**Table of mean nearest-neighbour distance, band gap and in-plane Young's modulus for single layers**

Below are 8 single layers. Their mean nearest-neighbour distance, band gap and in-plane Young's modulus come from calculations with PBEsol+D3(BJ) in GPAW.

| crystal | mean nearest-neighbour distance (Å) | band gap (eV) | in-plane Young's modulus (N/m) |
|---|---|---|---|
| BN | 1.44 | 4.651 | 277.73 |
| P | 2.22 | 0.505 | 56.41 |
| As | 2.46 | 0.000 | 41.73 |
| Ga2TeSe | 2.49 | 1.281 | 66.08 |
| Al2TeSe | 2.54 | 1.375 | 64.65 |
| HgSnSe2 | 2.66 | 0.330 | 24.59 |
| In2TeSe | 2.71 | 1.158 | 48.68 |
| Sb | 2.83 | 0.000 | 40.26 |

The band gap and the in-plane Young's modulus tend to rise together. A crystal with a larger band gap usually has a higher in-plane Young's modulus too. The trend does not hold for HgSnSe2 and As. HgSnSe2 has a band gap of 0.330 eV and As one of 0.000 eV. Still, the in-plane Young's modulus of HgSnSe2 is lower: 24.59 N/m against 41.73 N/m.